### Antimony-doped crystals that contain oxygen: maximum gap near the Fermi level and maximum atomic spin moment

Below are 18 antimony-doped crystals that contain oxygen. For each, the table gives maximum gap near the Fermi level and maximum atomic spin moment, calculated with HSE06 in VASP. Structure relaxation was done separately, with r2SCAN.

| crystal | crystal structure | defect | max. gap near the Fermi level (eV) | max. spin moment of an atom (μB) |
|---|---|---|---|---|
| Cu2O | Pn-3m | Sb-doped, cell of 24 atoms | 0.331 | 0.66 |
| Ca2SiO4 | I4/mmm | Sb-doped, cell of 35 atoms | 3.410 | 0.40 |
| MgSiO3 | C2/c | Sb-doped, cell of 60 atoms | 2.557 | 0.36 |
| La3SO3 | R-3 | Sb-doped, cell of 28 atoms | 0.556 | 0.03 |
| Ag2SO3 | P2_1/c | Sb-doped, cell of 48 atoms | 2.798 | 0.21 |
| La2MgGeO6 | R-3 | Sb-doped, cell of 70 atoms | 4.140 | 0.36 |
| Sn2O3 | – | Sb-doped, sheet, cell of 30 atoms | 1.141 | 0.32 |
| Sr3SiO | Imma | Sb-doped, cell of 40 atoms | 0.338 | 0.02 |
| SiO2 | P6_322 | Sb-doped, cell of 36 atoms | 3.052 | 0.39 |
| Mg6ZnO7 | C2/m | Sb-doped, cell of 42 atoms | 1.948 | 0.23 |
| BiFeO3 | R3c | Sb-doped, cell of 40 atoms | 1.298 | 4.14 |
| Mg2SiSnO6 | R3 | Sb-doped, cell of 40 atoms | 3.292 | 0.26 |
| SnSiO4 | C222_1 | Sb-doped, cell of 24 atoms | 1.857 | 0.24 |
| SnO2 | – | Sb-doped, sheet, cell of 36 atoms | 3.551 | 0.10 |
| Sr4SnO6 | R-3c | Sb-doped, cell of 44 atoms | 3.231 | 0.28 |
| Mg2SiO4 | P-3m1 | Sb-doped, cell of 42 atoms | 2.927 | 0.30 |
| BaTiB2O6 | R-3 | Sb-doped, cell of 40 atoms | 2.853 | 0.32 |
| SrSiO3 | cubic perovskite | Sb-doped, cell of 40 atoms | 2.108 | 0.35 |

Knowing the maximum gap near the Fermi level of a crystal here does not help predict its maximum atomic spin moment. At the top of the range is Sb-doped La2MgGeO6, with the largest maximum gap near the Fermi level: 4.140 eV. At the bottom is Sb-doped Cu2O, with 0.331 eV.